Crystals that contain silicon: shear modulus, minimum optical phonon frequency and volume per atom

For 11 crystals that contain silicon, the table gives the shear modulus, minimum optical phonon frequency and volume per atom that MACE-MPA-0 calculations in MACE yield.

| crystal | structure | shear modulus (GPa) | min. optical phonon at Γ (cm⁻¹) | volume per atom (Å³) |
|---|---|---|---|---|
| ZrHfSiGe | Pm | 92 | 94 | 17.9 |
| TaPt4MoSi6 | Pm | 88 | 44 | 15.1 |
| Ti3TaSi4 | Pmmm | 58 | 35 | 14.8 |
| CoNiIrSi6 | I4mm | 49 | 92 | 14.0 |
| Co2IrSi6 | P-3m1 | 48 | 72 | 13.8 |
| TiTa2SiC2 | I4mm | 80 | 71 | 13.5 |
| Fe2SiGe | P-6m2 | 90 | 93 | 13.5 |
| Cr2WSi6 | C222 | 153 | 158 | 12.6 |
| Fe4Si3Sn | R3 | 84 | 127 | 12.4 |
| Ru2SiC | P2_1 | 65 | 125 | 12.3 |
| Mn3Si | Pm-3n | 105 | 102 | 11.1 |

When we move to crystals whose volume per atom is larger, the minimum optical phonon frequency mostly becomes lower. ZrHfSiGe runs against this tendency: its volume per atom is larger than that of TiTa2SiC2 (17.9 Å³ against 13.5 Å³), yet its minimum optical phonon frequency is higher (94 cm⁻¹ against 71 cm⁻¹).